Calculated band gap, elastic constant C11 and longitudinal speed of sound for crystals that contain tellurium

We calculated the band gap, elastic constant C11 and longitudinal speed of sound of 7 crystals that contain tellurium with r2SCAN, using VASP 6.6.1. The results are summarized in the table.

| crystal | structure | band gap (eV) | C11 (GPa) | longitudinal speed of sound (km/s) |
|---|---|---|---|---|
| GeTe | rock salt | 0.187 | 162.3 | 4.224 |
| Sn2TeS | P4/mmm | 0.000 | 87.2 | 3.907 |
| MgBeCd2Te4 | P3m1 | 1.736 | 60.1 | 3.525 |
| Cd4TeSe3 | P3m1 | 0.551 | 68.9 | 3.492 |
| In3AuSb2Te2 | P-4m2 | 0.000 | 74.6 | 3.335 |
| LaTlTe2 | R-3m | 1.369 | 54.4 | 2.874 |
| In2HgTe4 | I-42m | 0.848 | 39.4 | 2.713 |

Crystals with a higher elastic constant C11 tend to have a smaller band gap. Compare MgBeCd2Te4 with In2HgTe4: the elastic constant C11 is 60.1 GPa for MgBeCd2Te4 and 39.4 GPa for In2HgTe4, so MgBeCd2Te4 has the higher elastic constant C11. Its band gap, however, is larger, 1.736 eV against 0.848 eV.